## Band gaps of crystals that contain potassium from calculation

The table below collects the calculated band gaps of 6 crystals that contain potassium, obtained with LDA in FLEUR MaX-R8.1. All structures had first been relaxed with r2SCAN. Mean atomic masses are taken from the formula rather than from the calculations.

| crystal | structure | mean atomic mass (u) | band gap (eV) |
|---|---|---|---|
| KNbO3 | Amm2 | 36 | 2.01 |
| KGeSb | P6_3mc | 78 | 0.15 |
| KSnI3 | cubic perovskite | 108 | 0.27 |
| KLaTi2O6 | P4/mmm | 37 | 1.78 |
| KF | rock salt | 29 | 5.87 |
| KLaTa2O6 | Fm-3m | 64 | 0.00 |

Broadly, the band gap and the mean atomic mass move in opposite directions, with some exceptions. For KSnI3, the band gap of 0.27 eV exceeds the 0.00 eV of KLaTa2O6, yet its mean atomic mass is higher, 108 u against 64 u, contrary to the trend. Across the table, the band gap is largest for KF (5.87 eV) and smallest for KLaTa2O6 (0.00 eV).